This table gives calculated band gap, density and volume per atom for 9 crystals of space group F-43m. The calculations used WC and were run in GPAW. The chemical formula fixes the mean atomic mass, so this quantity requires no calculation.

```
crystal     band gap (eV)  density (g/cm³)  mean atomic mass (u)  volume per atom (Å³)
Si5PbN8              2.31              5.8                 32.83                  9.38
ZrSi5N8              3.14              4.4                 24.55                  9.23
HfSi5N8              3.14              5.5                 30.78                  9.22
BaSrHfTiO6           2.47              6.9                 54.73                 13.18
HfAlIrRu             0.00             13.6                124.69                 15.17
NiCu2Ag              0.00              9.7                 73.41                 12.59
SiPb6O8              2.09              7.9                 93.29                 19.65
TiCu4Ag              0.00              8.7                 68.32                 13.11
CaGa5                0.00              5.4                 64.78                 19.77
```

In most cases, a crystal with a higher mean atomic mass than another also has the larger volume per atom of the two. Compared with CaGa5, HfAlIrRu has a higher mean atomic mass (124.69 u versus 64.78 u) but a smaller volume per atom (15.17 Å³ versus 19.77 Å³), contrary to the general pattern. The largest volume per atom belongs to CaGa5 (19.77 Å³), the smallest to HfSi5N8 (9.22 Å³). Band gaps calculated with WC are usually smaller than measured ones.